### Table of outward shift of the neighbours and maximum shift of a host atom for germanium vacancies

The table lists the outward shift of the neighbours and maximum shift of a host atom of 19 germanium vacancies. All values come from calculations with PET-OMat-S in UPET 0.3.1.

| crystal | crystal structure | defect | mean outward shift of neighbours (Å) | max. shift of a host atom (Å) |
|---|---|---|---|---|
| LaYGeO5 | Pc | Ge vacancy (site 1 of 2), cell of 31 atoms | 0.4 | 0.948 |
| Ge2SiN4 | Imma | Ge vacancy (4-fold site), cell of 27 atoms | 0.3 | 0.423 |
| MgZnGeO4 | I2_12_12_1 | Ge vacancy, cell of 27 atoms | 0.2 | 0.392 |
| SiGe2Sn3N8 | Pm | Ge vacancy (site 2 of 2), cell of 27 atoms | 0.2 | 0.402 |
| SiGeSnN4 | Pm | Ge vacancy (site 1 of 2), cell of 27 atoms | 0.2 | 0.364 |
| GeSnO4 | Pmn2_1 | Ge vacancy, cell of 23 atoms | 0.2 | 0.360 |
| NiPdSiGe | P2_1/m | Ge vacancy, cell of 31 atoms | 0.0 | 0.078 |
| CaBe2Ge2 | P4/nmm | Ge vacancy (4-fold site), cell of 29 atoms | 0.0 | 0.112 |
| GeSn2Te4 | C2/m | Ge vacancy, cell of 34 atoms | 0.0 | 0.244 |
| FeCo2Ge | Heusler | Ge vacancy, cell of 31 atoms | 0.0 | 0.051 |
| W2Si3Ge | Amm2 | Ge vacancy, cell of 35 atoms | 0.0 | 0.161 |
| Co4Si3Ge | R3 | Ge vacancy, cell of 31 atoms | -0.1 | 0.118 |
| Si5Ge7 | P3m1 | Ge vacancy (site 2 of 7), cell of 47 atoms | -0.2 | 0.344 |
| SiGe3 | P3m1 | Ge vacancy (site 8 of 9), cell of 47 atoms | -0.2 | 0.190 |
| SiGe2 | C2/m | Ge vacancy (next to 3 Ge and 1 Si), +0.5% biaxial strain in the (001) plane, cell of 35 atoms | -0.3 | 0.374 |
| SiGe15 | P3m1 | Ge vacancy (site 10 of 15), cell of 47 atoms | -0.3 | 0.439 |
| Si3Ge4C | R3m | Ge vacancy (site 4 of 4), cell of 31 atoms | -0.3 | 0.383 |
| Si3Ge4Sn | R3m | Ge vacancy (site 8 of 8), cell of 47 atoms | -0.5 | 0.506 |
| Si3Ge2 | R3m | Ge vacancy (next to 1 Ge and 3 Si), cell of 29 atoms | -0.6 | 2.216 |

The table reveals no clear link between the maximum shift of a host atom and the outward shift of the neighbours. No crystal here exceeds the Ge vacancy in Si3Ge2 in maximum shift of a host atom (2.216 Å), and none falls below the Ge vacancy in FeCo2Ge (0.051 Å).